Calculated volume per atom and shear modulus of crystals of space group I-4m2

The table below lists the volume per atom and shear modulus of 12 crystals of space group I-4m2. All values were calculated with PET-OMat-S+D3(BJ) using UPET.

\begin{tabular}{lrr}
\hline
crystal & volume per atom (Å³) & shear modulus (GPa) \\
\hline
MnHg2S3 & 24.17 & 12 \\
Mg3TeSe2 & 28.10 & 13 \\
Zn2CdTe2Se & 28.25 & 22 \\
Al5Sb2P3 & 23.46 & 35 \\
Al2GaSbP2 & 22.93 & 37 \\
LaYV2O8 & 14.40 & 40 \\
NbGaO4 & 12.56 & 41 \\
Al6GaP7 & 20.25 & 48 \\
Al2BAsP2 & 17.80 & 52 \\
Al2GaP2N & 16.25 & 61 \\
NbAlO4 & 11.70 & 62 \\
GaIn2N3 & 14.24 & 64 \\
\hline
\end{tabular}

Of all the crystals listed, Zn2CdTe2Se has the largest volume per atom, at 28.25 Å³. The smallest volume per atom belongs to NbAlO4, at 11.70 Å³. The shear modulus and the volume per atom tend to move in opposite directions: where the shear modulus is higher, the volume per atom is mostly smaller. The tendency is not without exceptions. Compare Al2GaP2N with NbGaO4: the shear modulus of Al2GaP2N, 61 GPa, is higher than the 41 GPa of NbGaO4, and yet the volume per atom of Al2GaP2N, 16.25 Å³, is larger than that of NbGaO4, 12.56 Å³. If we take the 3 crystals that contain oxygen, their mean volume per atom is 12.89 Å³. For the remaining crystals it is 21.72 Å³.